**Crystals of two elements: Young's modulus and elastic constant C33**

For 10 crystals of two elements I calculated the Young's modulus and elastic constant C33 with rev-vdW-DF2, running the calculations in Quantum ESPRESSO. The table lists the results. The column with the mean atomic mass comes from the formulas, not from the calculations.

| crystal | mean atomic mass (u) | Young's modulus (GPa) | C33 (GPa) |
|---|---|---|---|
| HC (P-3m1) | 6.51 | 156 | 28.6 |
| BN (P6_3/mmc) | 12.41 | 227 | 34.6 |
| ZrS2 (CdI2 type) | 51.78 | 62 | 38.3 |
| ZrSe2 (CdI2 type) | 83.06 | 57 | 38.5 |
| HgO (P3_221) | 108.29 | 35 | 61.7 |
| PbO (P4/nmm) | 111.60 | 30 | 18.9 |
| AuCl (P4_2/ncm) | 116.21 | 17 | 19.8 |
| AuBr (P4_2/ncm) | 138.44 | 20 | 20.7 |
| HgI2 (P4_2/nmc) | 151.46 | 15 | 15.4 |
| AuI (P4_2/ncm) | 161.94 | 18 | 23.9 |

As a rule, the Young's modulus is lower where the mean atomic mass is higher, though not in every case. Compare BN with HC. With 12.41 u against 6.51 u, BN has a higher mean atomic mass, yet its Young's modulus of 227 GPa is higher than the 156 GPa of HC. Along AuCl 17 GPa, AuBr 20 GPa, AuI 18 GPa, where one element moves down its group, the Young's modulus does not change in one direction.